Computed Fermi velocity and density of states near the Fermi level of selected elemental crystals

The table lists the Fermi velocity and density of states near the Fermi level of 11 elemental crystals. All values were calculated with PBE in Elk 10.4.9. The crystal structures had been relaxed with PBEsol before these calculations.

```
crystal        mean Fermi velocity (×10⁵ m/s)  DOS within 0.2 eV of the Fermi level (states/eV per atom)
Sb (hcp)                               11.214                                                      0.665
Mo (hcp)                                5.245                                                      1.286
Fe (fcc)                                3.821                                                      1.603
Hg (I4/mmm)                            11.570                                                      0.240
Cd (I4/mmm)                            14.420                                                      0.298
Mn (fcc)                                4.121                                                      1.428
Zn (hcp)                               14.632                                                      0.180
Ru (fcc)                                6.936                                                      1.057
Ag (P6_3/mmc)                          13.659                                                      0.271
Si (I4_1/amd)                          12.470                                                      0.357
In (bcc)                               15.142                                                      0.462
```

- Fe has the highest density of states near the Fermi level of the table, 1.603 states/eV per atom. Zn has the lowest, 0.180 states/eV per atom.
- The Fermi velocity and the density of states near the Fermi level tend to move in opposite directions. This holds for most entries.
- An exception appears with In and Hg. With 15.142 ×10⁵ m/s, In has the higher Fermi velocity, while Hg has 11.570 ×10⁵ m/s. The density of states near the Fermi level of In, 0.462 states/eV per atom, is higher than the 0.240 states/eV per atom of Hg.